**Results for crystals of space group Pmm2: bulk modulus, Poisson's ratio and density**

Listed are 12 crystals of space group Pmm2 with their bulk modulus, Poisson's ratio and density, as calculated in the unnamed code with PBEsol. Whether every crystal listed here can actually be made was not established by these calculations. Some are known only as calculated structures.

```
crystal    bulk modulus (GPa)  Poisson's ratio  density (g/cm³)
SnPbTe2                    43           0.2348            7.469
TiAl3                     104           0.2352            3.365
TaNbCN                    322           0.2466           11.372
YZrHf2                     85           0.2544            9.453
AlTlAsP                    63           0.2888            5.657
HfTi2WSi4                 158           0.2993            7.743
AgIrWMo                   281           0.3034           15.964
TiNbCN                    270           0.3038            6.574
AgIrW2                    294           0.3047           18.293
NiPtMo2                   284           0.3055           13.296
CuIrMo2                   285           0.3168           13.279
CuIrW2                    308           0.3265           18.241
```

A tendency showed between density and Poisson's ratio: the two mostly rose together. The comparison of TaNbCN with TiNbCN ran the other way. With 11.372 g/cm³ against 6.574 g/cm³, TaNbCN had the higher density, yet its Poisson's ratio of 0.2466 was lower than the 0.3038 of TiNbCN. Crystals that contain iridium, 4 in all, averaged 0.3129 in Poisson's ratio, against 0.2711 for the remaining ones.